## Density, mean nearest-neighbour distance and band gap computed for crystals of space group I4mm that contain oxygen

The following data cover 9 crystals of space group I4mm that contain oxygen. For each crystal they give the density, mean nearest-neighbour distance and band gap, calculated with PBE in Quantum ESPRESSO 7.5. Band gaps calculated with PBE are usually smaller than measured ones. The densities here are likely slightly too low. PBE usually gives volumes a little larger than measured. Not every crystal considered here is known to be producible. Calculations of this type cannot decide that question, and some of the crystals exist only in theory.

| crystal | density (g/cm³) | mean nearest-neighbour distance (Å) | band gap (eV) |
|---|---|---|---|
| Y4BrCl3O4 | 4.04 | 2.5181 | 4.9 |
| Y4Br3ClO4 | 4.29 | 2.5426 | 4.7 |
| BaTi2SnO6 | 5.04 | 1.9988 | 1.6 |
| CaLaAlO4 | 5.21 | 2.0632 | 3.0 |
| Sr3TiMoO7 | 5.35 | 2.1288 | 0.0 |
| CaLaInO4 | 5.58 | 2.1327 | 2.9 |
| CaLaGaO4 | 5.68 | 2.0887 | 3.5 |
| SrTi2PbO6 | 6.15 | 2.0111 | 2.1 |
| BaTi2PbO6 | 6.25 | 2.0213 | 2.2 |

The data show a tendency for the mean nearest-neighbour distance and the band gap to move together. A crystal with a larger mean nearest-neighbour distance mostly has a larger band gap. Sr3TiMoO7 runs against this tendency when compared with BaTi2PbO6. Its mean nearest-neighbour distance is larger, with 2.1288 Å as opposed to 2.0213 Å. Its band gap, however, is smaller, with 0.0 eV as opposed to 2.2 eV. The comparison of CaLaInO4 with CaLaGaO4 gives a further counterexample. Although CaLaInO4 has a larger mean nearest-neighbour distance than CaLaGaO4 (2.1327 Å against 2.0887 Å), its band gap is smaller (2.9 eV against 3.5 eV).